The table lists the densities of states near the Fermi level of 13 crystals of space group P3m1. The values were calculated with r2SCAN in the unnamed plane-wave code. All structures were first relaxed with rVV10. The values were then calculated on these structures. The column for mean atomic mass is taken from the formula of each crystal. It is not a calculated result.

```json
[
  {"crystal": "AlBAsN", "mean atomic mass (u)": 32, "DOS within 0.2 eV of the Fermi level (states/eV per atom)": 0.134},
  {"crystal": "AlBSbN", "mean atomic mass (u)": 43, "DOS within 0.2 eV of the Fermi level (states/eV per atom)": 0.158},
  {"crystal": "AlBPN", "mean atomic mass (u)": 21, "DOS within 0.2 eV of the Fermi level (states/eV per atom)": 0.197},
  {"crystal": "Pt2Si3Sn2C3", "mean atomic mass (u)": 75, "DOS within 0.2 eV of the Fermi level (states/eV per atom)": 0.261},
  {"crystal": "AlBAs2", "mean atomic mass (u)": 47, "DOS within 0.2 eV of the Fermi level (states/eV per atom)": 0.278},
  {"crystal": "Si2GeSnC2", "mean atomic mass (u)": 45, "DOS within 0.2 eV of the Fermi level (states/eV per atom)": 0.288},
  {"crystal": "GePb4C3", "mean atomic mass (u)": 117, "DOS within 0.2 eV of the Fermi level (states/eV per atom)": 0.300},
  {"crystal": "Al2InP3", "mean atomic mass (u)": 44, "DOS within 0.2 eV of the Fermi level (states/eV per atom)": 0.333},
  {"crystal": "Cd2FeBr5Cl", "mean atomic mass (u)": 80, "DOS within 0.2 eV of the Fermi level (states/eV per atom)": 0.366},
  {"crystal": "ScGaGe2Te5", "mean atomic mass (u)": 100, "DOS within 0.2 eV of the Fermi level (states/eV per atom)": 0.383},
  {"crystal": "NbMoSe3S", "mean atomic mass (u)": 76, "DOS within 0.2 eV of the Fermi level (states/eV per atom)": 0.457},
  {"crystal": "Ti3GeSnC3", "mean atomic mass (u)": 46, "DOS within 0.2 eV of the Fermi level (states/eV per atom)": 0.523},
  {"crystal": "MoSnTe4", "mean atomic mass (u)": 121, "DOS within 0.2 eV of the Fermi level (states/eV per atom)": 0.714}
]
```

Among these crystals, the density of states near the Fermi level is highest for MoSnTe4 and lowest for AlBAsN. The values are 0.714 states/eV per atom and 0.134 states/eV per atom. Crystals with a higher density of states near the Fermi level mostly have a higher mean atomic mass as well. Compare Ti3GeSnC3 and GePb4C3. The density of states near the Fermi level is 0.523 states/eV per atom for Ti3GeSnC3 and 0.300 states/eV per atom for GePb4C3. The mean atomic mass is 46 u for Ti3GeSnC3 and 117 u for GePb4C3. So Ti3GeSnC3 has the higher density of states near the Fermi level but the lower mean atomic mass.